The table gives the bulk modulus, shear modulus and density of 16 crystals that contain germanium, all of which I computed at the MACE-MPA-0 level using MACE 0.3.16.

```
crystal,structure,bulk modulus (GPa),shear modulus (GPa),density (g/cm³)
Ge2Sn2Pb3C3,P3m1,61,13.37,7.798
Cu2GeSe3,Cm,52,16.27,5.398
Si8GePb3,Cm,61,23.87,5.077
HfNiSiGe,Pmn2_1,97,24.28,9.110
Ge3Sn2Te5,C2/m,43,25.49,6.215
Si5Ge2PbC4,R3,97,37.77,5.009
PdPtGe2,P2_1/c,128,42.65,11.149
Hf2Si3GeN8,Pm,153,43.85,5.823
Pd6SiGe2,P-62m,160,50.41,9.927
Ni3IrGe4,P2_1/m,131,53.52,9.517
Ni2PdPtSi2Ge2,Pm,140,57.18,8.973
MgCoGeO4,Imma,141,63.98,4.824
Ti4SiGe,P-6m2,160,72.40,5.207
Si5GeSnC5,P3m1,143,74.75,4.257
RuGe,CsCl type,253,84.57,10.420
Ni4SiGeO8,F-43m,220,94.94,5.497
```

At the upper end of the shear modulus values lies Ni4SiGeO8 with 94.94 GPa. At the lower end lies Ge2Sn2Pb3C3 with 13.37 GPa. I observe a tendency for the bulk modulus to increase along with the shear modulus, with some exceptions.

An exception: Ni2PdPtSi2Ge2 has a higher shear modulus than Hf2Si3GeN8 (57.18 GPa against 43.85 GPa), yet its bulk modulus of 140 GPa is lower than the 153 GPa of Hf2Si3GeN8. I find a mean shear modulus of 25.00 GPa for the 3 crystals that contain lead, and of 54.18 GPa for all others.